The following table gives calculated transverse speed of sound and birefringence for 9 crystals that contain oxygen. The calculations used PBEsol as implemented in VASP 6.6.1.

```
crystal                    transverse speed of sound (km/s)  birefringence, extraordinary less ordinary index
LiScO2 (R-3m)                                         4.478                                           -0.2962
ScInW2O8 (P-3m1)                                      1.869                                           -0.0908
HfGeO4 (I4_1/a)                                       3.412                                           -0.0647
NbGaO4 (I-4m2)                                        3.059                                           -0.0213
Na2TaNbO6 (P4/mmm)                                    4.474                                           -0.0021
HfZn4SnO8 (F-43m)                                     2.615                                            0.0000
PbTiO3 (cubic perovskite)                             3.440                                            0.0000
Be4SO3 (P-43m)                                        6.355                                            0.0000
HfGeO4 (I-4m2)                                        2.909                                            0.0122
```

No consistent trend connects the birefringence with the transverse speed of sound in this table. Of all entries, the highest birefringence belongs to HfGeO4 (I-4m2) (0.0122) and the lowest birefringence to LiScO2 (-0.2962).